Calculated formation energy and net spin moment per atom for crystals of space group Amm2

We use VASP 6.6.1 with PBE+U to calculate the formation energy and net spin moment per atom of 9 crystals of space group Amm2. The table shows the results.

```
crystal     formation energy (eV/atom)  net moment per atom (μB)
BaNb5VO16                       -2.923                     0.000
K4ZnFe3F12                      -2.812                     0.200
V9CrO15F5                       -2.635                     0.533
V3FeO6F2                        -2.473                     0.750
V8Co2O15F5                      -2.460                     0.500
SrCr2SnO6                       -2.226                     0.554
Sr2LaNi4O8                      -2.054                     0.233
Cr2FeO5                         -1.979                     0.625
Gd5Ga2P                         -0.655                     4.756
```

Gd5Ga2P has the highest formation energy in the table (-0.655 eV/atom), and BaNb5VO16 has the lowest formation energy (-2.923 eV/atom). As a rule, the table shows a larger net spin moment per atom for crystals whose formation energy is higher. Compared with V3FeO6F2, Sr2LaNi4O8 goes against the trend. It has a higher formation energy, -2.054 eV/atom instead of -2.473 eV/atom, and still its net spin moment per atom of 0.233 μB is smaller than the 0.750 μB of V3FeO6F2.